## Films that contain magnesium and their calculated surface energy and band gap

The table below lists the surface energy and band gap of 12 films that contain magnesium, all calculated with PBE in the unnamed plane-wave code.

| crystal | crystal structure | film | surface energy (J/m²) | band gap (eV) |
|---|---|---|---|---|
| MgHgTeSe(11-20) | R3m | 11.2 Å | 0.2 | 1.124 |
| Mg4TeSe3(11-20) | R3m | 8.7 Å | 0.4 | 2.330 |
| MgZn2CdO4(010) | Amm2 | 12.0 Å | 2.2 | 0.000 |
| MgZnCd2S2O2(110) | Amm2 | 3.5 Å | 0.5 | 2.320 |
| MgCd2O3(11-20) | P3m1 | 3.5 Å | 0.6 | 1.755 |
| Mg3HgSeS3(11-20) | P3m1 | 4.1 Å | 0.2 | 2.599 |
| MgO(110) | rock salt | 19.3 Å | 2.1 | 2.143 |
| MgTe(001) | rock salt | 14.9 Å | 0.2 | 0.467 |
| Na4MgTe2Cl2(100) | I4/mmm | 11.8 Å | 0.1 | 1.418 |
| MgTiO3(0001) | R-3 | 9.4 Å | 1.8 | 2.259 |
| MgZnSe2(11-20) | R3m | 4.1 Å | 0.3 | 2.727 |
| Mg2Sn2As3(11-20) | R3m | 4.0 Å | 0.3 | 0.000 |

Among the entries, MgZn2CdO4(010) has the highest surface energy at 2.2 J/m², while Na4MgTe2Cl2(100) has the lowest, at 0.1 J/m². Across these entries, the surface energy does not follow the band gap in any recognizable way. Among the 5 crystals that contain oxygen, the surface energy averages 1.4 J/m², whereas the others give a mean of 0.2 J/m².